## Results for crystals that contain gallium: elastic constant C13 and shear modulus

Calculated elastic constant C13 and shear modulus for 14 crystals that contain gallium are tabulated here. Method: optB88-vdW, program: CP2K 2026.2.

| crystal | structure | C13 (GPa) | shear modulus (GPa) |
|---|---|---|---|
| GaP | P6_3/mmc | 2.4 | 19 |
| GaInSe2 | P-6m2 | 10.6 | 16 |
| GaInS2 | P-6m2 | 11.0 | 18 |
| GaInSe2 | R3m | 12.9 | 15 |
| AlGaBi2 | P3m1 | 16.3 | 21 |
| AlGaInSb3 | P3m1 | 21.3 | 24 |
| AlGaSbAs | P3m1 | 22.2 | 33 |
| AlGaInAs3 | P3m1 | 27.8 | 33 |
| GaAlSb2 | P-4m2 | 32.5 | 29 |
| GaAlAs2 | P-4m2 | 44.9 | 40 |
| GaAlP2 | P-4m2 | 56.9 | 50 |
| GaAgO2 | R-3m | 68.3 | 45 |
| GaN | wurtzite | 79.5 | 101 |
| YGaN2 | P-4m2 | 110.1 | 33 |

The shear modulus ranges from 15 GPa for GaInSe2 (R3m) to 101 GPa for GaN. The shear modulus and the elastic constant C13 tend to rise together, with some exceptions.

Not every pair follows this. For GaP the shear modulus is 19 GPa, for GaInSe2 (R3m) it is 15 GPa, yet the elastic constant C13 of GaP, at 2.4 GPa, is lower than the 12.9 GPa of GaInSe2 (R3m). Crystals that contain indium, 5 in all, show a mean shear modulus of 21 GPa. For the others the mean is 41 GPa. Along GaAlP2 50 GPa, GaAlAs2 40 GPa, GaAlSb2 29 GPa, one element moves down its group and the shear modulus falls at each step.